**Calculated defect formation energy and maximum shift of a host atom, point defects in crystals that contain antimony**

Calculations with r2SCAN in VASP gave the defect formation energy and maximum shift of a host atom of 10 point defects in crystals that contain antimony, which are listed in the table.

```json
[
  {"crystal": "InAlSb2", "crystal structure": "R3m", "defect": "Sb vacancy (next to 3 Al and 1 In), cell of 27 atoms", "defect formation energy (eV)": 3.595, "max. shift of a host atom (Å)": 3.02},
  {"crystal": "Al3SbAsP", "crystal structure": "P3m1", "defect": "As vacancy, cell of 23 atoms", "defect formation energy (eV)": 4.402, "max. shift of a host atom (Å)": 0.34},
  {"crystal": "PtSb2", "crystal structure": "Pa-3", "defect": "Pt-on-Sb antisite, cell of 24 atoms", "defect formation energy (eV)": 3.305, "max. shift of a host atom (Å)": 0.25},
  {"crystal": "Al8SbAs7", "crystal structure": "Pm", "defect": "Al-on-As antisite (site 6 of 7), cell of 32 atoms", "defect formation energy (eV)": 4.061, "max. shift of a host atom (Å)": 0.16},
  {"crystal": "LuScNi2Sb2", "crystal structure": "R3m", "defect": "Ni vacancy (next to 3 Lu, 4 Sb and 1 Sc), cell of 23 atoms", "defect formation energy (eV)": 0.754, "max. shift of a host atom (Å)": 0.14},
  {"crystal": "Nb3Sb", "crystal structure": "Pm-3n", "defect": "Sb-on-Nb antisite, cell of 32 atoms", "defect formation energy (eV)": 1.853, "max. shift of a host atom (Å)": 0.12},
  {"crystal": "TiCoSb", "crystal structure": "half-Heusler", "defect": "H interstitial, cell of 25 atoms", "defect formation energy (eV)": 1.306, "max. shift of a host atom (Å)": 0.11},
  {"crystal": "Ga2SbAs", "crystal structure": "P3m1", "defect": "Cu interstitial, cell of 37 atoms", "defect formation energy (eV)": 1.677, "max. shift of a host atom (Å)": 0.11},
  {"crystal": "ThSbTe", "crystal structure": "P4/nmm", "defect": "Th vacancy, cell of 23 atoms", "defect formation energy (eV)": 1.948, "max. shift of a host atom (Å)": 0.10},
  {"crystal": "In4Sb2AsP", "crystal structure": "R3m", "defect": "P-on-As antisite, cell of 32 atoms", "defect formation energy (eV)": 0.179, "max. shift of a host atom (Å)": 0.07}
]
```

A larger maximum shift of a host atom tended to go with a higher defect formation energy in this table. Not every pair followed it. The Ni vacancy in LuScNi2Sb2 had a larger maximum shift of a host atom than the Th vacancy in ThSbTe (0.14 Å against 0.10 Å), but a defect formation energy of 0.754 eV, which was lower than the 1.948 eV of the Th vacancy in ThSbTe. All defects were treated as neutral. Their energies refer to atoms exchanged with the pure elements.